### Crystals that contain bismuth: calculated band gaps

The following table summarises calculated band gaps for 8 crystals that contain bismuth, obtained with PBEsol in FLEUR. The geometries were taken from an earlier relaxation with r2SCAN+D3(BJ). Unlike the other columns, the mean atomic mass does not come from the calculations. It is fixed by the formula of each crystal.

| crystal | band gap (eV) | mean atomic mass (u) |
|---|---|---|
| BiSBr (Pnma) | 1.869 | 107.0 |
| BiI (C2/m) | 0.662 | 167.9 |
| Bi2IBr (C2/m) | 0.477 | 156.2 |
| BiSbTeSe2 (R3m) | 0.424 | 123.3 |
| Bi3SbTe4S2 (Cm) | 0.320 | 132.3 |
| Bi2Se3 (R-3m) | 0.272 | 131.0 |
| Bi3SbSe4S2 (Cm) | 0.257 | 112.9 |
| BiSbTe3 (P2/m) | 0.234 | 142.7 |

The mean atomic mass and the band gap do not appear to be related in any consistent way for these crystals. Separating the table into the 4 crystals that contain antimony and the rest gives mean values of the band gap of 0.309 eV and 0.820 eV respectively.

With PBEsol, calculated band gaps tend to come out smaller than measured band gaps. Whether all of these crystals can be made is not something calculations of this kind can show, and some exist only on paper.